The following table summarises calculated band gap and layer spacing for 8 sheets that contain sulfur, obtained with PBE+D3(BJ) in VASP 6.6.1.

```json
[
  {"crystal": "TaMoTe2S2", "form": "2 layers", "band gap (eV)": 0.00, "layer spacing (Å)": 6.767},
  {"crystal": "VS2", "form": "parallel, S over a hollow", "band gap (eV)": 0.00, "layer spacing (Å)": 5.789},
  {"crystal": "ZrTaSnS6", "form": "2 layers", "band gap (eV)": 0.00, "layer spacing (Å)": 5.732},
  {"crystal": "Cu2TeSe2S2", "form": "2 layers", "band gap (eV)": 0.00, "layer spacing (Å)": 5.451},
  {"crystal": "Sn5Se7S3", "form": "2 layers", "band gap (eV)": 0.74, "layer spacing (Å)": 5.992},
  {"crystal": "ZrHfSeS5", "form": "2 layers", "band gap (eV)": 0.75, "layer spacing (Å)": 9.060},
  {"crystal": "Bi2S3", "form": "parallel, S over Bi", "band gap (eV)": 0.86, "layer spacing (Å)": 9.391},
  {"crystal": "InS", "form": "parallel, S over In", "band gap (eV)": 1.39, "layer spacing (Å)": 8.063}
]
```

Although the band gap of Sn5Se7S3 (0.74 eV) is close to that of ZrHfSeS5 (0.75 eV), the layer spacing is 5.992 Å for the one and 9.060 Å for the other. The band gap and the layer spacing broadly rise together. Where the band gap is larger, the layer spacing is usually larger too. The trend does not hold for every pair. For Sn5Se7S3 the band gap is 0.74 eV, larger than the 0.00 eV of TaMoTe2S2, but the layer spacing of Sn5Se7S3 is 5.992 Å, which is smaller than the 6.767 Å found for TaMoTe2S2.